For 16 point defects in crystals that contain germanium, density of states near the Fermi level and distance to the site's neighbours were calculated with PBEsol in Quantum ESPRESSO and are given in the table.

```
crystal      crystal structure                                             defect  DOS within 0.4 eV of the Fermi level (states/eV per atom)  mean distance to neighbours (Å)
Ru5Si4Ge                  R-3m                                             25% Al                                                        0.2                            2.554
Ti4Si7Ge                    C2                                           14.3% Al                                                        0.4                            2.696
Fe3Ge               Cu3Au type                                             25% Si                                                        0.9                            2.506
Ti2SiGe                   Pmmm                         In-doped, cell of 32 atoms                                                        0.6                            2.822
CdGeN2                    P3m1                                            5.56% C                                                        0.2                            1.835
Ti2Pt2SiGe              Pmn2_1                         Ga-doped, cell of 24 atoms                                                        0.5                            2.618
Ge3Pb                    P-4m2                         Sb-doped, cell of 32 atoms                                                        0.2                            2.674
Ti3Co3SiGe2              P-62m                                           16.7% As                                                        0.8                            2.506
FeGe                    P6/mmm                                           16.7% Si                                                        0.8                            2.431
Si3Ge4C                   P3m1                                           8.33% Mn                                                        0.2                            2.358
ZrTi3Si3Ge                  Pm  16.7% Sb, +2.4% biaxial strain in the (001) plane                                                        0.5                            2.758
Pd2Pt2Si3Ge                 Pm                                           12.5% Au                                                        0.3                            2.722
LaVGe3                P6_3/mmc                          K-doped, cell of 30 atoms                                                        0.4                            3.130
Ti3Co3Si2Ge                P-6                         Sb-doped, cell of 27 atoms                                                        0.8                            2.626
Ni4Pt3SiGe3               P3m1                                           11.1% Sb                                                        0.4                            2.631
TiNbSi2Ge2                  C2                                              25% W                                                        0.3                            2.709
```

The density of states near the Fermi level and the distance to the site's neighbours did not follow each other in any clear way here.